**Longitudinal speed of sound, volume per atom, density and maximum zone-centre phonon frequency without LO shift for a set of crystals that contain germanium**

Below are the longitudinal speed of sound, volume per atom, density and maximum zone-centre phonon frequency without LO shift for 8 crystals that contain germanium, calculated with GFN1-xTB as implemented in tblite.

<table>
<tr><th>crystal</th><th>longitudinal speed of sound (km/s)</th><th>volume per atom (Å³)</th><th>density (g/cm³)</th><th>max. phonon at Γ, no LO shift (cm⁻¹)</th></tr>
<tr><td>HfSi4GeN8 (F-43m)</td><td>7.64</td><td>9.886</td><td>5.705</td><td>868.38</td></tr>
<tr><td>Ge7Pb (Pmm2)</td><td>4.17</td><td>26.132</td><td>5.684</td><td>223.82</td></tr>
<tr><td>Ge11Sn (P3m1)</td><td>4.49</td><td>24.915</td><td>5.097</td><td>242.28</td></tr>
<tr><td>Si3Ge6Sn5 (R3m)</td><td>4.21</td><td>26.689</td><td>4.949</td><td>365.44</td></tr>
<tr><td>SiGe (rock salt)</td><td>6.04</td><td>18.373</td><td>4.551</td><td>167.43</td></tr>
<tr><td>Si5Ge5Sn2 (Cm)</td><td>5.23</td><td>24.341</td><td>4.213</td><td>428.63</td></tr>
<tr><td>Si4Ge5Sn (R3m)</td><td>5.31</td><td>24.003</td><td>4.111</td><td>347.92</td></tr>
<tr><td>Si3Ge5 (P-43m)</td><td>5.59</td><td>23.416</td><td>3.966</td><td>326.69</td></tr>
</table>

The longitudinal speed of sound is highest for HfSi4GeN8, at 7.64 km/s, and lowest for Ge7Pb, at 4.17 km/s. On the whole, a larger volume per atom goes along with a lower longitudinal speed of sound in this set.

This does not hold for Si3Ge6Sn5 and Ge7Pb: the volume per atom of Si3Ge6Sn5 is larger (26.689 Å³ compared with 26.132 Å³), but its longitudinal speed of sound is higher, 4.21 km/s against 4.17 km/s. For the 4 crystals that contain tin, the mean longitudinal speed of sound is 4.81 km/s. The rest of the table averages 5.86 km/s.